**Exercise: comparing elastic constant C33, elastic constant C11 and mean nearest-neighbour distance across crystals that contain sulfur**

For this exercise, 8 crystals that contain sulfur were calculated with LDA in VASP 6.6.1, and the table gives their elastic constant C33, elastic constant C11 and mean nearest-neighbour distance.

```
crystal   structure  C33 (GPa)  C11 (GPa)  mean nearest-neighbour distance (Å)
K2TaNbS6     P4/mmm      191.8      192.2                                2.584
Sn4SeS7         R3m       93.6       83.2                                2.568
Mg5SeS4      I4/mmm      158.3      153.9                                2.553
CdHgS2        P-4m2       79.1       97.3                                2.507
NaVSeS        P-6m2      147.5      160.8                                2.496
Zn2CdS3        P3m1      143.2      118.5                                2.325
AlCuSeS         R3m      126.5      145.4                                2.252
LiBS2          P3m1      135.0      122.7                                1.946
```

Crystals with a higher elastic constant C33 mostly have a higher elastic constant C11 as well. Not every pair follows this. Although Zn2CdS3 has a higher elastic constant C33 than AlCuSeS (143.2 GPa against 126.5 GPa), its elastic constant C11 is lower (118.5 GPa against 145.4 GPa). The highest elastic constant C33 in the table is that of K2TaNbS6, at 191.8 GPa. At the other end stands CdHgS2, with 79.1 GPa. These results do not settle whether each crystal can be made, and a few of them exist only on paper.